## Yttrium-doped crystals that contain oxygen and their maximum gap near the Fermi level and distance to the site's neighbours

I calculated the maximum gap near the Fermi level and distance to the site's neighbours of 21 yttrium-doped crystals that contain oxygen with PBEsol, running the unnamed code, and set out the values in the table below.

```json
[
  {"crystal": "BaTiO3", "crystal structure": "Amm2", "defect": "Y-doped, cell of 40 atoms", "max. gap near the Fermi level (eV)": 2.1, "mean distance to neighbours (Å)": 2.734},
  {"crystal": "La2Ti2O7", "crystal structure": "Cmc2_1", "defect": "Y-doped, cell of 44 atoms", "max. gap near the Fermi level (eV)": 2.9, "mean distance to neighbours (Å)": 2.670},
  {"crystal": "LaAlO3", "crystal structure": "R-3c", "defect": "Y-doped, cell of 40 atoms", "max. gap near the Fermi level (eV)": 4.1, "mean distance to neighbours (Å)": 2.636},
  {"crystal": "SrSiO3", "crystal structure": "cubic perovskite", "defect": "Y-doped, cell of 40 atoms", "max. gap near the Fermi level (eV)": 2.9, "mean distance to neighbours (Å)": 2.534},
  {"crystal": "SrSc2O4", "crystal structure": "Cmcm", "defect": "Y-doped, cell of 42 atoms", "max. gap near the Fermi level (eV)": 2.6, "mean distance to neighbours (Å)": 2.354},
  {"crystal": "La3NbO7", "crystal structure": "Pnma", "defect": "Y-doped, cell of 44 atoms", "max. gap near the Fermi level (eV)": 3.0, "mean distance to neighbours (Å)": 2.312},
  {"crystal": "La2O3", "crystal structure": "Ia-3", "defect": "Y-doped, cell of 40 atoms", "max. gap near the Fermi level (eV)": 3.3, "mean distance to neighbours (Å)": 2.310},
  {"crystal": "LaCO", "crystal structure": "C2/m", "defect": "Y-doped, cell of 24 atoms", "max. gap near the Fermi level (eV)": 2.8, "mean distance to neighbours (Å)": 2.295},
  {"crystal": "Gd2O3", "crystal structure": "Ia-3", "defect": "Y-doped, cell of 40 atoms", "max. gap near the Fermi level (eV)": 2.9, "mean distance to neighbours (Å)": 2.280},
  {"crystal": "Bi2SeO2", "crystal structure": "I4/mmm", "defect": "Y-doped, cell of 25 atoms", "max. gap near the Fermi level (eV)": 0.8, "mean distance to neighbours (Å)": 2.259},
  {"crystal": "Sc6TeO12", "crystal structure": "R-3", "defect": "Y-doped, cell of 38 atoms", "max. gap near the Fermi level (eV)": 3.5, "mean distance to neighbours (Å)": 2.237},
  {"crystal": "TiSnPb2O6", "crystal structure": "P4mm", "defect": "Y-doped, cell of 40 atoms", "max. gap near the Fermi level (eV)": 2.3, "mean distance to neighbours (Å)": 2.231},
  {"crystal": "ScTaO4", "crystal structure": "P2/c", "defect": "Y-doped, cell of 24 atoms", "max. gap near the Fermi level (eV)": 4.2, "mean distance to neighbours (Å)": 2.230},
  {"crystal": "CuScO2", "crystal structure": "P6_3/mmc", "defect": "Y-doped, cell of 32 atoms", "max. gap near the Fermi level (eV)": 2.3, "mean distance to neighbours (Å)": 2.221},
  {"crystal": "Zr2HfTiO8", "crystal structure": "C222", "defect": "Y-doped, cell of 36 atoms", "max. gap near the Fermi level (eV)": 2.9, "mean distance to neighbours (Å)": 2.219},
  {"crystal": "ScAlIn2O6", "crystal structure": "R3", "defect": "Y-doped, cell of 40 atoms", "max. gap near the Fermi level (eV)": 2.6, "mean distance to neighbours (Å)": 2.215},
  {"crystal": "LiNbO3", "crystal structure": "R3c", "defect": "Y-doped, cell of 40 atoms", "max. gap near the Fermi level (eV)": 2.8, "mean distance to neighbours (Å)": 2.213},
  {"crystal": "ZrHfO4", "crystal structure": "Pmmn", "defect": "Y-doped, cell of 48 atoms", "max. gap near the Fermi level (eV)": 4.2, "mean distance to neighbours (Å)": 2.207},
  {"crystal": "Mg2Zn3CdO6", "crystal structure": "Cm", "defect": "Y-doped, cell of 36 atoms", "max. gap near the Fermi level (eV)": 1.0, "mean distance to neighbours (Å)": 2.128},
  {"crystal": "SrTiO3", "crystal structure": "cubic perovskite", "defect": "Y-doped, cell of 40 atoms", "max. gap near the Fermi level (eV)": 1.9, "mean distance to neighbours (Å)": 2.113},
  {"crystal": "Hf3TiO8", "crystal structure": "P-43m", "defect": "Y-doped, cell of 48 atoms", "max. gap near the Fermi level (eV)": 3.5, "mean distance to neighbours (Å)": 2.112}
]
```

For these crystals, distance to the site's neighbours and maximum gap near the Fermi level seem to vary independently of one another. Among the crystals that contain hafnium, of which there are 3, the maximum gap near the Fermi level averages 3.5 eV, while among the rest it averages 2.7 eV.